## Calculated density and lattice parameter a for crystals of space group I-4m2 that contain germanium

This table covers density and lattice parameter a for 7 crystals of space group I-4m2 that contain germanium. The numbers come from calculations. They were run in VASP with optB88-vdW. The mean atomic mass is not a calculated result. It follows from the formula. A calculated result says nothing about synthesis. Some of these crystals have only been predicted.

```
crystal    mean atomic mass (u)  density (g/cm³)  a (Å)
GeBiSbSe4                   103            6.211  5.815
GeBiSbS4                     76            5.186  5.577
GeBiSbTe4                   131            6.509  6.194
SrCuAgGe2                    81            6.568  4.402
SrCuPdGe2                    81            6.816  4.386
SrCuAuGe2                    99            7.998  4.422
SrZnCuGe2                    72            6.112  4.296
```

Among these crystals, GeBiSbTe4 has the largest lattice parameter a. SrZnCuGe2 has the smallest one. The lattice parameter a and the mean atomic mass tend to rise together. A larger lattice parameter a usually comes with a higher mean atomic mass. Some crystals may not follow. Not every pair fits. GeBiSbS4 has the larger lattice parameter a, 5.577 Å compared with 4.402 Å for SrCuAgGe2. Its mean atomic mass, 76 u, is lower than the 81 u of SrCuAgGe2. Consider GeBiSbS4 5.577 Å, GeBiSbSe4 5.815 Å, GeBiSbTe4 6.194 Å. One element is replaced by the next in its group. The lattice parameter a goes up each time. Group the crystals by whether they contain antimony. The 3 that do average 5.862 Å in lattice parameter a. The others average 4.377 Å.